Calculated bulk modulus, maximum zone-centre phonon frequency without LO shift and band gap of crystals that contain sulfur

We collect here the bulk modulus, maximum zone-centre phonon frequency without LO shift and band gap of 7 crystals that contain sulfur. PBEsol calculations in VASP 6.6.1 provide every value.

```json
[
  {"crystal": "Zn2GaCuS4 (I-42m)", "bulk modulus (GPa)": 83, "max. phonon at Γ, no LO shift (cm⁻¹)": 350, "band gap (eV)": 1.300},
  {"crystal": "ScAgS2 (P3m1)", "bulk modulus (GPa)": 80, "max. phonon at Γ, no LO shift (cm⁻¹)": 355, "band gap (eV)": 1.331},
  {"crystal": "Cd2HgS3 (Imm2)", "bulk modulus (GPa)": 61, "max. phonon at Γ, no LO shift (cm⁻¹)": 291, "band gap (eV)": 0.447},
  {"crystal": "Hg2SeS (Pmc2_1)", "bulk modulus (GPa)": 55, "max. phonon at Γ, no LO shift (cm⁻¹)": 259, "band gap (eV)": 0.000},
  {"crystal": "Hg4Se3S (Pm)", "bulk modulus (GPa)": 53, "max. phonon at Γ, no LO shift (cm⁻¹)": 246, "band gap (eV)": 0.000},
  {"crystal": "Pb4TeSe2S (C2/m)", "bulk modulus (GPa)": 52, "max. phonon at Γ, no LO shift (cm⁻¹)": 174, "band gap (eV)": 0.313},
  {"crystal": "CsNa3S2 (C2/m)", "bulk modulus (GPa)": 18, "max. phonon at Γ, no LO shift (cm⁻¹)": 262, "band gap (eV)": 1.941}
]
```

Pb4TeSe2S has the lowest maximum zone-centre phonon frequency without LO shift of the set and ScAgS2 the highest, with 174 cm⁻¹ and 355 cm⁻¹. On the whole, the bulk modulus grows with the maximum zone-centre phonon frequency without LO shift: where the maximum zone-centre phonon frequency without LO shift is higher, the bulk modulus is mostly higher too. One exception involves CsNa3S2 and Hg4Se3S. Although CsNa3S2 has the higher maximum zone-centre phonon frequency without LO shift, with 262 cm⁻¹ against 246 cm⁻¹, its bulk modulus of 18 GPa is lower than that of Hg4Se3S, 53 GPa.